# Results for crystals of three elements: density and mean nearest-neighbour distance

The table below contains 21 crystals of three elements, together with their density and mean nearest-neighbour distance as calculated in the chgnet package with CHGNet 0.3.0. Unlike the other columns, the mean atomic mass is not calculated but taken from the formula.

\begin{tabular}{lrrr}
\hline
crystal & density (g/cm³) & mean atomic mass (u) & mean nearest-neighbour distance (Å) \\
\hline
CaV2O6 (C2/m) & 2.7 & 26 & 1.8054 \\
LiBC (P6\_3/mmc) & 2.1 & 10 & 1.8522 \\
Ca2Ta2O7 (Fd-3m) & 6.3 & 50 & 2.0704 \\
Sr2PdO3 (Immm) & 5.9 & 55 & 2.1941 \\
Fe5Co4Pd (P4/mmm) & 8.8 & 62 & 2.4657 \\
TiVN2 (C2/m) & 5.7 & 32 & 2.0442 \\
Al3BP4 (P-43m) & 2.4 & 27 & 2.1794 \\
V3SnO8 (Immm) & 5.1 & 33 & 1.9650 \\
PrAl3Cu (I4mm) & 4.9 & 57 & 2.6134 \\
TiGeO4 (P2\_1/c) & 5.0 & 31 & 1.9181 \\
Li2PtH6 (Fm-3m) & 4.7 & 24 & 1.8109 \\
CoNi3Si8 (C2/m) & 4.9 & 38 & 2.3111 \\
W4Mo3N7 (P-6m2) & 12.9 & 80 & 2.1891 \\
NaGdGa6 (P4/mmm) & 6.3 & 75 & 3.0176 \\
NbFeO4 (Cmmm) & 5.1 & 35 & 2.0116 \\
GdH3O3 (P6\_3/m) & 5.3 & 30 & 1.1868 \\
Al2GaP3 (Cm) & 2.9 & 36 & 2.3811 \\
VInO4 (Cmcm) & 4.4 & 38 & 1.8072 \\
NaBiS2 (R-3m) & 5.1 & 74 & 2.8729 \\
Cd2AsCl (P3m1) & 4.5 & 84 & 2.6313 \\
TaVO5 (P4/nmm) & 5.4 & 45 & 1.7677 \\
\hline
\end{tabular}

As a general tendency, the mean atomic mass is higher where the mean nearest-neighbour distance is larger. An exception is found in Al3BP4 and TaVO5: although the mean nearest-neighbour distance of Al3BP4 is larger (2.1794 Å against 1.7677 Å), its mean atomic mass is lower than that of TaVO5 (27 u against 45 u). Similarly, TiVN2 and VInO4 do not conform. The mean nearest-neighbour distance of TiVN2, 2.0442 Å, is larger than the 1.8072 Å of VInO4. Even so, the mean atomic mass of TiVN2 (32 u) is lower than that of VInO4 (38 u). Although the mean nearest-neighbour distance of Al3BP4 (2.1794 Å) is close to that of W4Mo3N7 (2.1891 Å), their mean atomic mass differs clearly: 27 u against 80 u. The mean nearest-neighbour distance ranges from 1.1868 Å for GdH3O3 to 3.0176 Å for NaGdGa6.